## Crystals of two elements: Debye temperature and mean nearest-neighbour distance

The table below lists the Debye temperature and mean nearest-neighbour distance of 17 crystals of two elements, calculated with WC in Quantum ESPRESSO 7.5. The mean atomic mass is not a product of the calculations. It is fixed by the chemical formula.

| crystal | structure | elastic Debye temperature (K) | mean nearest-neighbour distance (Å) | mean atomic mass (u) |
|---|---|---|---|---|
| SiO2 | P3_121 | 535 | 1.622 | 20.03 |
| ScN | rock salt | 906 | 2.236 | 29.48 |
| KCl | rock salt | 231 | 3.133 | 37.27 |
| CoSi2 | fluorite | 541 | 2.304 | 38.37 |
| Al3Rh | Cu3Au type | 416 | 2.719 | 45.96 |
| InN | rock salt | 496 | 2.325 | 64.41 |
| ZnSe | zinc blende | 273 | 2.439 | 72.18 |
| LaMg | CsCl type | 231 | 3.389 | 81.61 |
| IrSi2 | fluorite | 224 | 2.464 | 82.80 |
| CsCl | rock salt | 134 | 3.457 | 84.18 |
| LaS | rock salt | 314 | 2.906 | 85.48 |
| TiPd3 | Cu3Au type | 422 | 2.742 | 91.78 |
| YSb | rock salt | 270 | 3.060 | 105.33 |
| HgS | zinc blende | 161 | 2.553 | 116.33 |
| Au2O | Pn-3m | 56 | 2.032 | 136.65 |
| HgSe | zinc blende | 144 | 2.662 | 139.78 |
| HgTe | zinc blende | 136 | 2.831 | 164.09 |

The Debye temperature ranges from 56 K for Au2O to 906 K for ScN. On the whole, the mean atomic mass is lower where the Debye temperature is higher, though the tendency is not strict. Comparing TiPd3 with KCl gives a counterexample. The Debye temperature is higher for TiPd3 (422 K against 231 K), while the mean atomic mass is higher (91.78 u against 37.27 u). The 3 crystals that contain mercury have a mean Debye temperature of 147 K, the remaining ones a mean of 361 K. Although the Debye temperature is almost identical for CsCl and HgTe, at 134 K and 136 K, their mean atomic mass differs markedly: 84.18 u against 164.09 u.